**Comparing films that contain nickel by mean nearest-neighbour distance and surface energy**

The table below lists the mean nearest-neighbour distance and surface energy of 14 films that contain nickel, all calculated with EAM in LAMMPS 22 Jul 2025.

```
crystal        crystal structure    film  mean nearest-neighbour distance (Å)  surface energy (J/m²)
Ni2Au(100)                  C2/m  13.1 Å                                 2.54                   1.12
Al3Ni(11-20)                R-3m   5.6 Å                                 2.54                   1.31
Ni3Au2(10-11)               R-3m   7.0 Å                                 2.51                   1.35
Fe2NiCu(110)              P4/mmm   5.4 Å                                 2.50                   1.60
CoNiCu2(110)                Pmmm   6.1 Å                                 2.49                   1.66
Fe2CoNi(110)              P4/mmm   6.1 Å                                 2.43                   1.67
Fe2Ni3(100)                 C2/m  10.7 Å                                 2.43                   1.74
Fe6Co5Ni(010)               Cmmm  11.9 Å                                 2.44                   1.74
Fe2Ni(10-10)               P-3m1  14.0 Å                                 2.38                   1.77
Fe2Ni5(100)                 C2/m  10.0 Å                                 2.43                   1.99
TaNi3(100)                  Pmmn   4.3 Å                                 2.49                   2.08
Ta2Ni(101)                I4/mcm   5.8 Å                                 2.55                   2.30
FeCoNiPt(110)               P4mm   5.5 Å                                 2.47                   2.30
CoNiPt(010)                 Imm2   7.2 Å                                 2.51                   2.40
```

No crystal in the table exceeds the mean nearest-neighbour distance of Ta2Ni(101), at 2.55 Å, and none falls below that of Fe2Ni(10-10), at 2.38 Å. Whatever the surface energy, the mean nearest-neighbour distance seems to go its own way in this table.